Below are 8 crystals of space group R3m. For each one the table gives the band gap and density, as calculated with r2SCAN+D3(BJ)-ATM in the unnamed code.

| crystal | band gap (eV) | density (g/cm³) |
|---|---|---|
| Ga4In4BiSb3As4 | 0.000 | 5.824 |
| Zn5Te4Se | 1.205 | 5.632 |
| AlGaTeSe2 | 0.000 | 5.372 |
| Cd5Te4Se | 0.860 | 5.717 |
| Hg5Te4Se | 0.000 | 7.820 |
| Sc2AlIn2N5 | 2.186 | 6.185 |
| Al2GaIn2As5 | 0.680 | 4.886 |
| YSc2In2N5 | 1.592 | 6.398 |

At the top end of the density range sits Hg5Te4Se with 7.820 g/cm³, and at the bottom end sits Al2GaIn2As5 with 4.886 g/cm³. There is no obvious link between density and band gap among these crystals. Moving one element down its group gives the series Zn5Te4Se 5.632 g/cm³, Cd5Te4Se 5.717 g/cm³, Hg5Te4Se 7.820 g/cm³. The density increases at each step.